For 15 crystals that contain nitrogen, I ran rVV10 calculations in VASP and collected the minimum direct gaps in the table below. These runs start from structures that had already been relaxed with PBE. The mean atomic mass follows from the formula alone and was not computed.

```
crystal            minimum direct gap (eV)  mean atomic mass (u)
Y2Sc3AlN6 (C2/m)                     1.101                 35.31
YScInN3 (Imm2)                       1.536                 48.45
Sc3AlN4 (I4/mmm)                     0.414                 27.23
Nb3Ga3N8 (Pm)                        2.016                 42.85
YInN2 (I4_1/amd)                     1.226                 57.94
Sr2SiN2Cl2 (C2/m)                    2.926                 43.18
AlBN2 (P3m1)                         4.920                 16.45
YSc2In2N5 (C2/m)                     1.505                 47.85
Si3N4 (P6_3/m)                       4.444                 20.04
Si2GeN4 (P2_1/m)                     3.513                 26.40
Sc3GaN4 (I4/mmm)                     0.598                 32.58
Al2GaInN4 (I-4)                      1.914                 36.82
SiPb2N2Cl2 (C2/m)                    2.451                 77.34
NaGeN (P6_3mc)                       1.746                 36.54
Sc3InN4 (I4/mmm)                     0.719                 38.21
```

The minimum direct gap does not follow the mean atomic mass in any clear way across these crystals. The minimum direct gap rises steadily down the group in Sc3AlN4 0.414 eV, Sc3GaN4 0.598 eV, Sc3InN4 0.719 eV.